# Computed values of mean nearest-neighbour distance and effective hole mass: crystals of space group R-3

Calculations with r2SCAN in VASP 6.6.1 gave the mean nearest-neighbour distance and effective hole mass shown here for 10 crystals of space group R-3. The mean atomic mass is not a calculated result. It follows from the chemical formula. Whether each of these crystals can be synthesized is not established by these calculations, and some are known only as hypothetical structures.

| crystal | mean nearest-neighbour distance (Å) | hole mass (mₑ) | mean atomic mass (u) |
|---|---|---|---|
| La2YAlO6 | 2.0501 | 1.5 | 49.0 |
| TaPb2BiO6 | 2.1501 | 0.5 | 90.0 |
| SiSn3O8 | 1.9020 | 2.2 | 42.7 |
| TlAsF6 | 1.8980 | 3.3 | 49.2 |
| TiZnCl6 | 2.3655 | 1.2 | 40.7 |
| La2CdNiO6 | 2.0221 | 1.8 | 54.5 |
| La2NiHgO6 | 2.0318 | 1.1 | 63.3 |
| LaTaSn2O6 | 2.1018 | 0.7 | 65.3 |
| CsAuC2N2 | 1.6373 | 1.8 | 63.7 |
| ScInB2S6 | 1.9705 | 0.7 | 37.4 |

Crystals with a larger mean nearest-neighbour distance tend to have a smaller effective hole mass. An exception is La2YAlO6: its mean nearest-neighbour distance is larger than that of ScInB2S6 (2.0501 Å against 1.9705 Å), but its effective hole mass is larger (1.5 mₑ against 0.7 mₑ). CsAuC2N2 has the smallest mean nearest-neighbour distance in the table, at 1.6373 Å. The largest mean nearest-neighbour distance, 2.3655 Å, is found for TiZnCl6.